The table below lists the volume per atom, longitudinal speed of sound and band gap of 7 crystals that contain nitrogen, as calculated with HSE06 in VASP 6.6.1.

<table>
<tr><th>crystal</th><th>volume per atom (Å³)</th><th>longitudinal speed of sound (km/s)</th><th>band gap (eV)</th></tr>
<tr><td>AlN (wurtzite)</td><td>10.366</td><td>10.90</td><td>5.6</td></tr>
<tr><td>B2PN (P-4m2)</td><td>8.582</td><td>13.07</td><td>1.3</td></tr>
<tr><td>Al4CSN2 (I-42m)</td><td>12.552</td><td>9.90</td><td>1.8</td></tr>
<tr><td>Al4GaAs3N2 (I-4m2)</td><td>17.104</td><td>6.68</td><td>1.8</td></tr>
<tr><td>GaN (wurtzite)</td><td>11.375</td><td>7.58</td><td>3.2</td></tr>
<tr><td>Al4SeCN2 (I-42m)</td><td>13.082</td><td>8.76</td><td>1.3</td></tr>
<tr><td>Al4CN2O (I-42m)</td><td>10.755</td><td>10.30</td><td>3.0</td></tr>
</table>

On the whole, crystals with a higher longitudinal speed of sound have a smaller volume per atom. Consider, as a counterexample, Al4CSN2 and GaN. The longitudinal speed of sound is 9.90 km/s for Al4CSN2 and 7.58 km/s for GaN, whereas the volume per atom is 12.552 Å³ and 11.375 Å³, so the volume per atom of Al4CSN2 is larger despite its higher longitudinal speed of sound. The longitudinal speed of sound is highest for B2PN, which reaches 13.07 km/s, and lowest for Al4GaAs3N2, which has 6.68 km/s.